**Lattice parameter a and band gap for a set of crystals of space group P2_13 that contain sulfur**

The table lists 9 crystals of space group P2_13 that contain sulfur with their lattice parameter a and band gap, all calculated with LDA in GPAW 26.7.0.

| crystal | a (Å) | band gap (eV) |
|---|---|---|
| PdSbS | 6.1121 | 0.000 |
| PdAsS | 5.8823 | 0.000 |
| NiSbS | 5.8017 | 0.000 |
| CoSbS | 5.7069 | 0.533 |
| SnSO | 5.6664 | 0.289 |
| ZrSO | 5.6177 | 2.286 |
| HfSO | 5.5981 | 2.630 |
| CoAsS | 5.4607 | 0.863 |
| TiSO | 5.3299 | 1.198 |

The series TiSO 1.198 eV, ZrSO 2.286 eV, HfSO 2.630 eV differs in one element only, taken from successive rows of one group. The band gap rises throughout. On the whole, the lattice parameter a falls as the band gap rises: where the band gap is larger, the lattice parameter a tends to be smaller. This does not hold for ZrSO against CoAsS. With 2.286 eV its band gap is larger than the 0.863 eV of CoAsS, but its lattice parameter a is larger: 5.6177 Å compared with 5.4607 Å.